Crystals of space group I-4 compared by density, maximum zone-centre phonon frequency without LO shift and mean nearest-neighbour distance

The table below gives the density, maximum zone-centre phonon frequency without LO shift and mean nearest-neighbour distance of 13 crystals of space group I-4, calculated with PET-OMat-S in UPET. One column is not a result of the calculations at all: the mean atomic mass is given by the formula.

```
crystal,density (g/cm³),"max. phonon at Γ, no LO shift (cm⁻¹)",mean atomic mass (u),mean nearest-neighbour distance (Å)
ZrGe5Pb4,6.492,219.47,128.32,2.7413
SiSnPb2P4,5.514,454.32,85.64,2.4654
CdAgAuSiSe4,5.999,374.99,95.15,2.4579
MgSi2GeP4,2.744,463.19,34.63,2.3413
Cu2SiSnP4,4.182,432.06,49.72,2.3116
GeSn5N8,6.281,720.90,55.59,1.9944
WMoPb2O8,7.274,853.89,68.52,1.9471
Hf5SiN8,9.283,797.04,73.76,1.9309
Mg2SiSnN4,4.169,745.06,31.43,1.8982
Zn4SiSnO8,4.929,823.45,38.31,1.8580
HfV2SiO8,6.054,811.89,36.37,1.7960
Si5GeN8,3.833,920.75,23.22,1.7582
SnC5N8,3.819,1494.10,20.77,1.3987
```

The density runs from 2.744 g/cm³ for MgSi2GeP4 up to 9.283 g/cm³ for Hf5SiN8. You will see that density and mean atomic mass tend to rise together: where the density is higher, the mean atomic mass is mostly higher as well.

The tendency does not hold everywhere. Take GeSn5N8 and SiSnPb2P4: GeSn5N8 has the higher density, 6.281 g/cm³ against 5.514 g/cm³, but its mean atomic mass of 55.59 u is lower than the 85.64 u of SiSnPb2P4. For SiSnPb2P4 the atoms are heavier than for GeSn5N8, but they also take up more room, 25.788 Å³ per atom against 14.695 Å³. Because density is mean atomic mass over volume per atom, the larger volume explains why SiSnPb2P4 is the less dense of the two. It helps to group the crystals. Those that contain phosphorus, 3 in all, have a mean density of 4.147 g/cm³, while the others come to 5.813 g/cm³. With 5.999 g/cm³ and 6.054 g/cm³, CdAgAuSiSe4 and HfV2SiO8 are almost equal in density, yet the mean atomic mass is 95.15 u for CdAgAuSiSe4 and 36.37 u for HfV2SiO8.